We calculated the volumes per atom of 11 crystals of two elements with PBE in VASP 6.6.1, and the table summarizes the results. Keep in mind that the mean atomic mass is taken from the formula and is not an outcome of the calculations.

| crystal | volume per atom (Å³) | mean atomic mass (u) |
|---|---|---|
| BeI (CsCl type) | 22.0 | 67.96 |
| ScHf2 (P6_3/mmc) | 23.0 | 133.98 |
| Os2Bi (P4/nmm) | 19.1 | 196.48 |
| ZnC (rock salt) | 10.6 | 38.70 |
| HfN (P6/mmm) | 20.2 | 96.25 |
| SiB5 (F-43m) | 7.2 | 13.69 |
| CuO3 (Cu3Au type) | 8.7 | 27.89 |
| RuS2 (P4/mmm) | 16.3 | 55.06 |
| Si4B (Im-3m) | 13.8 | 24.63 |
| LaRu2 (cubic Laves) | 19.1 | 113.68 |
| MgHf2 (P6/mmm) | 21.9 | 127.10 |

Crystals with a larger volume per atom mostly have a higher mean atomic mass as well, though this is a tendency and not a strict rule. The trend does not hold for BeI and Os2Bi. The volume per atom is 22.0 Å³ for BeI and 19.1 Å³ for Os2Bi, while the mean atomic mass is 67.96 u and 196.48 u respectively, so the mean atomic mass of BeI is lower. The mean volume per atom is 21.7 Å³ for the 3 crystals that contain hafnium and 14.6 Å³ for all others. ScHf2 has the largest volume per atom in the table (23.0 Å³), and SiB5 the smallest (7.2 Å³).